Using the unnamed code at the PBEsol level, we computed the mean nearest-neighbour distance, density and formation energy of 16 crystals that contain antimony. The table collects these results. Unlike the other values, the mean atomic mass needs no calculation beyond the formula.

```
crystal,structure,mean atomic mass (u),mean nearest-neighbour distance (Å),density (g/cm³),formation energy (eV/atom)
GeSb,Pmna,97,2.837,6.852,0.1867
AlBSbAs,P1,59,2.233,4.753,0.1450
B3Sb2P,Cmc2_1,51,2.051,5.520,0.1307
CdAuSb,P4/nmm,144,2.820,9.698,0.0465
Au3Sb,Pmmn,178,2.898,15.583,0.0427
Ta3Sb2,R-3m,157,2.851,12.593,-0.0639
Zn2SbI,P-6m2,95,2.824,6.453,-0.0651
Al4GaSb5,Imm2,79,2.659,4.494,-0.1164
NiSnSb,half-Heusler,100,2.714,8.068,-0.1401
Ga7SbAs6,R3m,76,2.460,5.347,-0.2661
Cu4Bi3SbS8,Pm,79,2.342,6.263,-0.3191
CaMnSbBr,Pmm2,74,2.748,4.492,-0.5649
LaZnAuSb2,P3m1,129,2.759,7.981,-0.5666
Sr3Si2Sb4,C2/c,90,2.766,4.710,-0.6130
La2InNiSb4,P-4m2,117,2.996,7.739,-0.6607
KCuSbO3,Imm2,45,2.042,5.509,-0.9218
```

Crystals with a larger mean nearest-neighbour distance mostly have a higher mean atomic mass as well, although this is a tendency rather than a strict rule. GeSb and LaZnAuSb2 go against this. The mean nearest-neighbour distance is larger for GeSb (2.837 Å) than for LaZnAuSb2 (2.759 Å), whereas the mean atomic mass of GeSb, 97 u, is lower than that of LaZnAuSb2, 129 u. With a mean nearest-neighbour distance of 2.837 Å and 2.851 Å, GeSb and Ta3Sb2 are almost alike in this respect. Their mean atomic mass is not: 97 u against 157 u.